### Surface energy and work function of selected films with (001) faces

Calculated values of surface energy and work function are tabulated for 10 films with (001) faces. The method is PBE and the program Quantum ESPRESSO 7.5.

| crystal | crystal structure | film | surface energy (J/m²) | work function (eV) |
|---|---|---|---|---|
| Zr2HfN3(001) | Immm | 9.7 Å | 2.445 | 2.8 |
| Co2SiGe(001) | P2_1 | 9.1 Å | 1.813 | 4.5 |
| NbC(001) | rock salt | 13.5 Å | 1.355 | 3.7 |
| ScN(001) | rock salt | 15.8 Å | 1.184 | 3.6 |
| Ti2Sb(001) | I4/mmm | 22.2 Å | 0.906 | 3.5 |
| ReTeS(001) | F-43m | 10.2 Å | 0.491 | 4.6 |
| In(001) | I4/mmm | 18.3 Å | 0.392 | 3.9 |
| VO2(001) | C2/m | 12.3 Å | 0.364 | 4.7 |
| CrTe(001) | rock salt | 11.4 Å | 0.304 | 4.3 |
| SnTeS(001) | F-43m | 16.9 Å | 0.157 | 5.2 |

The surface energy ranges from 0.157 J/m² for SnTeS(001) to 2.445 J/m² for Zr2HfN3(001). There is a general tendency for the work function to decrease as the surface energy increases. The tendency does not hold for Co2SiGe(001) and Ti2Sb(001). Although Co2SiGe(001) has the higher surface energy of the two (1.813 J/m², 0.906 J/m²), its work function of 4.5 eV is larger than the 3.5 eV of Ti2Sb(001). ReTeS(001) and CrTe(001) are a further exception. ReTeS(001) has the higher surface energy (0.491 J/m² against 0.304 J/m²), yet its work function of 4.6 eV is larger than that of CrTe(001), which is 4.3 eV. The 3 crystals that contain tellurium have a mean surface energy of 0.317 J/m². The others average 1.208 J/m².